We calculated the band gaps of 17 crystals of space group Imm2 that contain arsenic with HSE06 as implemented in VASP, and the table that follows reports the values obtained. All calculations start from crystal structures that had been relaxed beforehand with r2SCAN. No calculation was needed for the mean atomic mass, which is obtained directly from the chemical formula.

```
crystal        mean atomic mass (u)  band gap (eV)
Al5AsP4                        33.4           2.14
B5SbAs2P2                      38.8           1.13
Al5As4P                        46.6           2.10
Al5SbAs2P2                     46.8           1.66
Al2GaB2As5                     52.0           1.14
Ga3AsP2                        57.7           2.15
Al2Ga3As5                      63.8           1.92
Al3Sb2As4P                     65.5           0.00
Ga5SbAs4                       77.0           0.96
GeAs2Te2S2                     77.4           0.00
Ga5Sb2As3                      81.7           0.69
Al2Ga3Sb4As                    82.5           1.07
In3As2N                        84.7           0.00
In5As3P2                       86.1           0.71
AlIn4As5                       86.1           0.80
Al2In6Sb2As5P                  87.0           0.67
In5Sb2As3                     104.2           0.00
```

For the 5 crystals that contain indium, the mean band gap is 0.44 eV, and for all other crystals in the table it is 1.25 eV. A general tendency emerges from the data, in that a lower mean atomic mass is usually found in crystals with a larger band gap. One pair that departs from this trend is AlIn4As5 and Al3Sb2As4P. Although the band gap of AlIn4As5 is larger (0.80 eV compared with 0.00 eV), its mean atomic mass of 86.1 u is higher than the 65.5 u found for Al3Sb2As4P.